A comparison of crystals of space group Fm-3m by static permittivity and shear modulus

My calculations with PBEsol in VASP gave the static permittivity and shear modulus of the 11 crystals of space group Fm-3m shown in the table.

```
crystal    static relative permittivity  shear modulus (GPa)
Ba2CaMoO6                            40                67.13
Sr2NbAlO6                            27               112.96
Ba2TaGaO6                            27                90.87
Cs2TeCl6                              7                 6.22
Ca6GeO8                              13                73.01
Cs2NiF6                               5                 7.55
Ca2SiGeO6                            29               141.43
Sr2ScNbO6                           235                96.70
Sr2ScTaO6                           147                99.37
Cs2GeF6                               6                 6.75
Rb2PtH6                               6                 7.52
```

- Crystals with a higher shear modulus mostly have a higher static permittivity as well, though this is a tendency and not a strict rule.
- I noticed at least one case that does not fit. With 7.55 GPa, the shear modulus of Cs2NiF6 is higher than the 6.22 GPa of Cs2TeCl6, but the static permittivity of Cs2NiF6 is lower, at 5 against 7.
- The shear modulus ranges from 6.22 GPa for Cs2TeCl6 to 141.43 GPa for Ca2SiGeO6.